Using SevenNet, the formation energy, density, lattice parameter b and lattice parameter c of 9 crystals of space group Pmmm that contain nitrogen were calculated with SevenNet-l3i5. The results are set out in the table below.

| crystal | formation energy (eV/atom) | density (g/cm³) | b (Å) | c (Å) |
|---|---|---|---|---|
| Hf4CN3 | -1.6262 | 13.404 | 4.56 | 6.46 |
| Hf2Pb2N3F3 | -1.5923 | 9.712 | 4.22 | 8.71 |
| Hf3Ti5N8 | -1.7530 | 8.751 | 4.39 | 8.78 |
| Sn2Pb2N3F3 | -0.5783 | 8.247 | 4.21 | 9.14 |
| ZrHfTi2N4 | -1.7134 | 7.990 | 4.43 | 6.29 |
| Nb2CN | -0.7403 | 7.814 | 4.47 | 9.56 |
| Ti2Pb2N3F3 | -1.4479 | 7.575 | 4.00 | 8.48 |
| Zr2Pb2N3F3 | -1.4695 | 7.536 | 4.27 | 8.84 |
| Y4AlInN6 | -1.1787 | 5.915 | 4.88 | 9.99 |

Crystals with a higher formation energy mostly have a larger lattice parameter c as well. Not every pair fits, however. For Hf4CN3 and Hf3Ti5N8 the formation energy is -1.6262 eV/atom and -1.7530 eV/atom, and the lattice parameter c is 6.46 Å and 8.78 Å, so the higher formation energy here goes with the smaller lattice parameter c. Likewise, Sn2Pb2N3F3 and Y4AlInN6 do not follow the pattern. The formation energy of Sn2Pb2N3F3 is higher than that of Y4AlInN6 (-0.5783 eV/atom and -1.1787 eV/atom respectively), whereas its lattice parameter c is smaller (9.14 Å against 9.99 Å). The series Ti2Pb2N3F3 8.48 Å, Zr2Pb2N3F3 8.84 Å, Hf2Pb2N3F3 8.71 Å differs in a single element, taken from further down the same group each time, yet the lattice parameter c does not follow a steady trend along it.

Calculations of this kind do not show whether all of these crystals can actually be made, and some of them exist only on paper.